### Table of surface energy and mean nearest-neighbour distance for a set of films with (10-11) faces

Listed below are the surface energy and mean nearest-neighbour distance of 11 films with (10-11) faces. All values are calculated, with PET-OMat-S as the method and UPET as the program.

```
crystal          crystal structure    film  surface energy (J/m²)  mean nearest-neighbour distance (Å)
Cr7W6(10-11)                  R-3m   4.1 Å                    3.3                                2.434
HfB2(10-11)                 P6/mmm  10.6 Å                    2.7                                2.007
Co6Ir(10-11)                   R-3  12.5 Å                    2.5                                2.436
Ta2NbC3(10-11)               P-62m   7.5 Å                    2.2                                2.078
SiC2(10-11)                  P-3m1  11.9 Å                    2.2                                1.624
AlGaFe3(10-11)                R-3m  12.5 Å                    1.7                                2.464
Al(10-11)                     R-3m  17.5 Å                    0.7                                2.608
Ag6Au7(10-11)                 R-3m   9.3 Å                    0.6                                2.799
BaMg2Sb2(10-11)              P-3m1  14.9 Å                    0.6                                2.973
Sn4As3(10-11)                 R-3m   3.6 Å                    0.5                                2.693
NaHg2(10-11)                P6/mmm  10.7 Å                    0.2                                3.118
```

The table shows a tendency for the mean nearest-neighbour distance to decrease as the surface energy increases, though not without exceptions. This does not hold for Cr7W6(10-11) and SiC2(10-11). The surface energy is 3.3 J/m² for Cr7W6(10-11) and 2.2 J/m² for SiC2(10-11), while the mean nearest-neighbour distance is 2.434 Å and 1.624 Å, so the mean nearest-neighbour distance of Cr7W6(10-11) is larger. The surface energy ranges from 0.2 J/m² for NaHg2(10-11) to 3.3 J/m² for Cr7W6(10-11).